The entries in the table are the band gap and formation energy of 9 crystals that contain magnesium, computed with PBE in CP2K. Unlike the other columns, the mean atomic mass needs no calculation. It is fixed by the formula alone.

| crystal | structure | band gap (eV) | mean atomic mass (u) | formation energy (eV/atom) |
|---|---|---|---|---|
| MgTaHg6 | P-6m2 | 0.0 | 176.10 | 0.246 |
| MgHfHg6 | P-6m2 | 0.0 | 175.79 | 0.010 |
| MgRu6As2P2 | Amm2 | 0.0 | 76.59 | -0.353 |
| MgCd2Sn3O6 | P3m1 | 0.0 | 58.44 | -1.035 |
| MgCd4O5 | R3m | 0.0 | 55.39 | -1.275 |
| MgZnCd2S4 | Pmmm | 0.3 | 55.34 | -0.723 |
| MgZn2Ni | P4/mmm | 0.0 | 53.44 | -0.135 |
| Sr2MgNb2PbO9 | P-3m1 | 2.9 | 49.10 | -2.623 |
| MgCdSn2O6 | Pmc2_1 | 1.3 | 47.01 | -1.556 |

- The formation energy ranges from -2.623 eV/atom for Sr2MgNb2PbO9 to 0.246 eV/atom for MgTaHg6.
- Crystals with a higher formation energy tend to have a higher mean atomic mass as well, although the trend is not without exceptions.
- The trend does not hold for MgZn2Ni and MgCd2Sn3O6. With -0.135 eV/atom, MgZn2Ni has the higher formation energy (against -1.035 eV/atom for MgCd2Sn3O6), but its mean atomic mass is lower: 53.44 u against 58.44 u.
- Averaged over the 4 crystals that contain oxygen, the formation energy is -1.622 eV/atom. For the remaining crystals the mean is -0.191 eV/atom.

We should keep in mind that PBE usually gives band gaps smaller than the measured values.